Listed below are 21 molybdenum vacancies. For each, the density of states near the Fermi level, outward shift of the neighbours and maximum shift of a host atom were calculated with PBEsol, using Quantum ESPRESSO.

```
crystal    crystal structure                                                                  defect  DOS within 0.4 eV of the Fermi level (states/eV per atom)  mean outward shift of neighbours (Å)  max. shift of a host atom (Å)
BaMoO3      cubic perovskite                                            Mo vacancy, cell of 34 atoms                                                        0.3                                 0.199                           0.20
TaMoC2                 P-6m2                                            Mo vacancy, cell of 35 atoms                                                        0.5                                 0.164                           0.19
HfMoN2                 P-6m2                                            Mo vacancy, cell of 35 atoms                                                        0.5                                 0.115                           0.14
Ta2Mo2CN3               P3m1                              Mo vacancy (site 1 of 2), cell of 31 atoms                                                        0.4                                 0.083                           0.18
Nb2Mo2CN3               P3m1                              Mo vacancy (next to 6 N), cell of 31 atoms                                                        0.4                                 0.079                           0.18
Ti2NbMoN4              P-3m1                                            Mo vacancy, cell of 31 atoms                                                        0.6                                 0.056                           0.17
TiMoN2              P6_3/mmc                                            Mo vacancy, cell of 31 atoms                                                        0.6                                 0.049                           0.17
VMo3N4                 P-3m1                              Mo vacancy (site 1 of 2), cell of 31 atoms                                                        0.4                                 0.031                           0.17
WMoN2                   P3m1                              Mo vacancy (site 1 of 2), cell of 31 atoms                                                        0.4                                 0.018                           0.17
W3Mo2N5                P-6m2                                            Mo vacancy, cell of 39 atoms                                                        0.5                                 0.015                           0.12
MoN                 P6_3/mmc                              Mo vacancy (site 2 of 2), cell of 31 atoms                                                        0.4                                 0.005                           0.09
AlMo3                  Pm-3n                                            Mo vacancy, cell of 31 atoms                                                        0.6                                −0.009                           0.08
ReMo3                 P4/mmm                    Mo vacancy (next to 4 Mo and 4 Re), cell of 31 atoms                                                        0.8                                −0.009                           0.04
AlPtMo6                 Pm-3                                            Mo vacancy, cell of 31 atoms                                                        0.8                                −0.016                           0.15
TaMo                    R-3m                    Mo vacancy (next to 6 Mo and 2 Ta), cell of 31 atoms                                                        0.8                                −0.028                           0.08
RuMo                 WC type  Mo vacancy, +1.6% biaxial strain in the (0001) plane, cell of 35 atoms                                                        1.1                                −0.029                           0.05
NbMo                    Cmmm   Mo vacancy, −1.5% biaxial strain in the (100) plane, cell of 31 atoms                                                        0.8                                −0.031                           0.07
MoP                  WC type  Mo vacancy, +2.4% biaxial strain in the (0001) plane, cell of 35 atoms                                                        0.4                                −0.036                           0.04
Mo3Si                  Pm-3n                                            Mo vacancy, cell of 31 atoms                                                        0.5                                −0.040                           0.14
WMoSi4                  C2/m                                            Mo vacancy, cell of 35 atoms                                                        0.1                                −0.044                           0.08
V2RuMo               Heusler                                            Mo vacancy, cell of 31 atoms                                                        0.6                                −0.045                           0.05
```

The outward shift of the neighbours ranges from −0.045 Å for the Mo vacancy in V2RuMo to 0.199 Å for the Mo vacancy in BaMoO3. As a rule, a larger outward shift of the neighbours comes with a larger maximum shift of a host atom. The trend is clear but not strict. The Mo vacancy in ReMo3 and the Mo vacancy in Mo3Si go against this tendency. The Mo vacancy in ReMo3 has the larger outward shift of the neighbours of the two (−0.009 Å against −0.040 Å). Yet its maximum shift of a host atom is smaller (0.04 Å against 0.14 Å).